We calculated the maximum shift of a host atom, outward shift of the neighbours and defect formation energy of 17 point defects in crystals that contain tantalum with PBEsol, using VASP 6.6.1. The results are listed below.

```json
[
  {"crystal": "Ta2Zn3O8", "crystal structure": "C2/c", "defect": "Ta-on-Zn antisite (site 1 of 2), cell of 26 atoms", "max. shift of a host atom (Å)": 0.30, "mean outward shift of neighbours (Å)": -0.1, "defect formation energy (eV)": 1.709},
  {"crystal": "K3Ta2NbO9", "crystal structure": "P4/mmm", "defect": "O vacancy (site 2 of 4), cell of 29 atoms", "max. shift of a host atom (Å)": 0.17, "mean outward shift of neighbours (Å)": 0.2, "defect formation energy (eV)": 5.604},
  {"crystal": "Y2TaNbO8", "crystal structure": "C2", "defect": "Y vacancy (site 2 of 2), cell of 23 atoms", "max. shift of a host atom (Å)": 0.28, "mean outward shift of neighbours (Å)": 0.2, "defect formation energy (eV)": 15.199},
  {"crystal": "YTaO4", "crystal structure": "P2/c", "defect": "Ta-on-Y antisite, cell of 24 atoms", "max. shift of a host atom (Å)": 0.31, "mean outward shift of neighbours (Å)": -0.2, "defect formation energy (eV)": 5.748},
  {"crystal": "TaNbC2", "crystal structure": "Pmm2", "defect": "Nb-on-Ta antisite, cell of 32 atoms", "max. shift of a host atom (Å)": 0.01, "mean outward shift of neighbours (Å)": 0.0, "defect formation energy (eV)": 0.060},
  {"crystal": "ZrTa7C8", "crystal structure": "I4/mmm", "defect": "Ta vacancy (site 2 of 3), cell of 31 atoms", "max. shift of a host atom (Å)": 0.08, "mean outward shift of neighbours (Å)": 0.0, "defect formation energy (eV)": 4.630},
  {"crystal": "Ta2Nb3WC3N3", "crystal structure": "P31m", "defect": "Ta vacancy, cell of 35 atoms", "max. shift of a host atom (Å)": 0.12, "mean outward shift of neighbours (Å)": 0.1, "defect formation energy (eV)": 3.959},
  {"crystal": "TaAl6W", "crystal structure": "P4/mmm", "defect": "Ta vacancy, cell of 31 atoms", "max. shift of a host atom (Å)": 0.13, "mean outward shift of neighbours (Å)": 0.0, "defect formation energy (eV)": 1.800},
  {"crystal": "TaNbAl6", "crystal structure": "C2/m", "defect": "Al vacancy (next to 8 Al, 1 Nb and 3 Ta), cell of 23 atoms", "max. shift of a host atom (Å)": 0.15, "mean outward shift of neighbours (Å)": -0.1, "defect formation energy (eV)": 2.816},
  {"crystal": "TaW2N3", "crystal structure": "R32", "defect": "Ta vacancy, cell of 23 atoms", "max. shift of a host atom (Å)": 0.07, "mean outward shift of neighbours (Å)": 0.0, "defect formation energy (eV)": -0.020},
  {"crystal": "Ta2VC3", "crystal structure": "P-3m1", "defect": "V-on-Ta antisite, cell of 24 atoms", "max. shift of a host atom (Å)": 0.12, "mean outward shift of neighbours (Å)": 0.0, "defect formation energy (eV)": 0.360},
  {"crystal": "TaVN2", "crystal structure": "P-6", "defect": "Ta-on-V antisite (site 1 of 3), cell of 36 atoms", "max. shift of a host atom (Å)": 0.05, "mean outward shift of neighbours (Å)": 0.0, "defect formation energy (eV)": -0.271},
  {"crystal": "NaLiTa2O6", "crystal structure": "R3", "defect": "Li-on-Na antisite, cell of 40 atoms", "max. shift of a host atom (Å)": 0.13, "mean outward shift of neighbours (Å)": -0.1, "defect formation energy (eV)": -0.261},
  {"crystal": "Ti2TaNbRu4", "crystal structure": "R-3m", "defect": "Ti-on-Nb antisite, cell of 32 atoms", "max. shift of a host atom (Å)": 0.03, "mean outward shift of neighbours (Å)": 0.0, "defect formation energy (eV)": -1.270},
  {"crystal": "Ba4Ta2O9", "crystal structure": "P6_3/m", "defect": "Ba vacancy (site 2 of 3), cell of 29 atoms", "max. shift of a host atom (Å)": 0.30, "mean outward shift of neighbours (Å)": 0.2, "defect formation energy (eV)": 8.302},
  {"crystal": "K2TaNbO6", "crystal structure": "Fm-3m", "defect": "Ta-on-Nb antisite, cell of 40 atoms", "max. shift of a host atom (Å)": 0.00, "mean outward shift of neighbours (Å)": 0.0, "defect formation energy (eV)": -0.614},
  {"crystal": "TaAl", "crystal structure": "P4/mmm", "defect": "Al-on-Ta antisite, cell of 32 atoms", "max. shift of a host atom (Å)": 0.06, "mean outward shift of neighbours (Å)": 0.0, "defect formation energy (eV)": 0.577}
]
```

The defect formation energy is highest for the Y vacancy in Y2TaNbO8, at 15.199 eV, and lowest for the Ti-on-Nb antisite in Ti2TaNbRu4, at −1.270 eV. There is a tendency for the maximum shift of a host atom to be larger when the defect formation energy is higher. The tendency does not hold for the Ta vacancy in ZrTa7C8 and the Ta-on-Zn antisite in Ta2Zn3O8. Although the Ta vacancy in ZrTa7C8 has a higher defect formation energy (4.630 eV against 1.709 eV), its maximum shift of a host atom of 0.08 Å is smaller than the 0.30 Å of the Ta-on-Zn antisite in Ta2Zn3O8.